**Calculated values of elastic constant C33, elastic constant C12, elastic constant C11 and elastic constant C13 for a set of crystals of four elements**

Each row below is one of 15 crystals of four elements, with its elastic constant C33, elastic constant C12, elastic constant C11 and elastic constant C13 as calculated by ABINIT 10.8.3 using PBE.

```
crystal,C33 (GPa),C12 (GPa),C11 (GPa),C13 (GPa)
Li6BrClO2 (P4/mmm),86.93,33,87.60,32.2
YScInN3 (P3m1),324.51,102,326.22,83.7
ScTaPd2Sn2 (R3m),199.67,88,199.28,78.8
MgZn2SeS2 (P3m1),108.27,43,101.44,35.4
KNbSO2 (P4mm),55.62,70,154.91,34.7
AlGaSbAs (P3m1),119.35,35,105.11,23.5
CsRbICl (P4mm),10.09,10,17.53,4.2
ScAl2InN4 (P3m1),265.98,104,256.14,101.5
CsKICl (R3m),17.49,7,16.94,8.5
CaSc2CO2 (I4/mmm),182.33,117,162.92,74.4
ScSnSe2I (I-4m2),68.54,34,47.98,25.3
Ba2ZrHfO6 (P4/mmm),300.95,100,276.24,79.8
AlGaInP3 (P3m1),145.28,44,133.75,36.4
Sr2ZrHfO6 (P4/mmm),321.21,121,275.76,72.7
AlGaSbP (P3m1),131.85,38,115.02,26.3
```

There is a general trend in the table for the elastic constant C11 to be higher where the elastic constant C33 is higher. An example that goes the other way: the elastic constant C33 of MgZn2SeS2 (108.27 GPa) is higher than that of KNbSO2 (55.62 GPa), and still MgZn2SeS2 has a lower elastic constant C11, 101.44 GPa compared with 154.91 GPa. Grouping the rows helps here: the crystals that contain iodine, 3 in all, have a mean elastic constant C33 of 32.04 GPa, and the others have a mean of 186.83 GPa. At the upper end of the elastic constant C33 range is YScInN3, with 324.51 GPa. At the lower end is CsRbICl, with 10.09 GPa.